**Films that contain selenium and their calculated ionisation energy, band gap and electron affinity**

The following table reports calculated ionisation energy, band gap and electron affinity for 13 films that contain selenium. The calculations were made with PBE, and CP2K was used throughout. All structures used here were first relaxed with PBEsol.

| crystal | crystal structure | film | ionisation energy (eV) | band gap (eV) | electron affinity (eV) |
|---|---|---|---|---|---|
| LaCuSeO(100) | P4/nmm | 6.0 Å | 3.2 | 1.051 | 2.2 |
| SnPb4Se5(11-20) | R-3m | 4.3 Å | 4.7 | 1.348 | 3.3 |
| Pb2TeSe(110) | Pmc2_1 | 6.3 Å | 4.5 | 1.030 | 3.5 |
| Zn5Te4Se(100) | I-4 | 4.7 Å | 5.5 | 2.000 | 3.5 |
| MgZn2Te2Se(010) | Imm2 | 4.3 Å | 5.4 | 1.827 | 3.6 |
| Ge4SnTe4Se(11-20) | R3m | 4.2 Å | 4.5 | 0.607 | 3.9 |
| Cd2Hg3Te3Se2(100) | Imm2 | 6.8 Å | 4.9 | 1.000 | 3.9 |
| Cd5HgTe3Se3(010) | Cm | 13.4 Å | 5.3 | 0.899 | 4.4 |
| GeSe2(110) | I-42d | 10.2 Å | 5.9 | 1.363 | 4.5 |
| Hf2SeO3(001) | – | 10 Å, Se at the surface | 6.8 | 2.309 | 4.5 |
| PdPtSe2S2(001) | P2_1/c | 11.2 Å | 5.1 | 0.247 | 4.8 |
| TiSnSe4(110) | Imma | 10.4 Å | 5.7 | 0.485 | 5.2 |
| Sn3Se3S2O(110) | – | 8 Å, O at the surface | 5.9 | 0.618 | 5.3 |

Crystals with a higher ionisation energy tend, on the whole, to have a larger electron affinity as well. An exception is found in Zn5Te4Se(100) and Ge4SnTe4Se(11-20). The ionisation energy of Zn5Te4Se(100) is higher (5.5 eV against 4.5 eV), but its electron affinity, at 3.5 eV, is smaller than that of Ge4SnTe4Se(11-20), at 3.9 eV. Of the crystals in the table, Sn3Se3S2O(110) has the largest electron affinity, at 5.3 eV, and LaCuSeO(100) the smallest, at 2.2 eV.